Computed densities of states near the Fermi level across crystals that contain nickel

The table below lists the densities of states near the Fermi level of 9 crystals that contain nickel, calculated with PW91 in Quantum ESPRESSO 7.5. Structures used here had been relaxed beforehand with PBE. The mean atomic mass is not a calculated result. It follows directly from the formula.

| crystal | mean atomic mass (u) | DOS within 0.2 eV of the Fermi level (states/eV per atom) |
|---|---|---|
| Al2Ni (Immm) | 37.55 | 0.26 |
| Al3Ni2 (P-3m1) | 39.67 | 0.27 |
| CoNi3Si4 (Pm) | 43.42 | 0.28 |
| NiSi (Pnma) | 43.39 | 0.29 |
| NiPtSiGe (Pmn2_1) | 88.62 | 0.31 |
| Ni2SiGe (P2_1/m) | 54.53 | 0.32 |
| NiPtSiGe (P2_1/m) | 88.62 | 0.35 |
| HfNi2Si2 (I4/mmm) | 70.41 | 0.52 |
| ScNi2Si2 (I4/mmm) | 43.70 | 0.69 |

Where density of states near the Fermi level is higher, mean atomic mass is usually higher too. One exception: ScNi2Si2 has the higher density of states near the Fermi level (0.69 states/eV per atom against 0.31 states/eV per atom for NiPtSiGe (Pmn2_1)), yet its mean atomic mass (43.70 u) is lower than that of NiPtSiGe (Pmn2_1) (88.62 u). The highest density of states near the Fermi level in the table belongs to ScNi2Si2 (0.69 states/eV per atom), the lowest to Al2Ni (0.26 states/eV per atom).